The table gives density of states near the Fermi level, minimum optical phonon frequency and maximum zone-centre phonon frequency without LO shift of 9 crystals of space group P4/nmm. These are calculated values, obtained with LDA in CP2K 2026.2. Mean atomic mass comes from the chemical formula, not from the calculations.

```
crystal  DOS within 0.2 eV of the Fermi level (states/eV per atom)  min. optical phonon at Γ (cm⁻¹)  max. phonon at Γ, no LO shift (cm⁻¹)  mean atomic mass (u)
TiSi                                                           1.0                            −87.2                                   306                  38.0
ZrAg                                                           0.5                            132.2                                   218                  99.5
TiGa                                                           0.9                            −41.9                                   240                  58.8
TiAl                                                           0.9                             92.4                                   282                  37.4
CuSnO2                                                         0.4                             19.5                                   581                  53.6
CuSe                                                           0.6                            107.9                                   246                  71.3
LaZnSb2                                                        0.4                             56.2                                   159                 112.0
CaMnPb                                                         0.8                             53.8                                   198                 100.7
PbSO                                                           0.7                           −154.6                                   536                  85.1
```

In most cases, a higher mean atomic mass goes with a lower maximum zone-centre phonon frequency without LO shift. The trend fails for CuSnO2 and TiAl. Of the two, CuSnO2 has the higher mean atomic mass, at 53.6 u against 37.4 u. Yet its maximum zone-centre phonon frequency without LO shift of 581 cm⁻¹ is higher than the 282 cm⁻¹ of TiAl. The maximum zone-centre phonon frequency without LO shift of CuSnO2 is the highest in the set (581 cm⁻¹). The maximum zone-centre phonon frequency without LO shift of LaZnSb2 is the lowest (159 cm⁻¹). Read negative values as imaginary frequencies. Any such value means this form of the structure is not stable.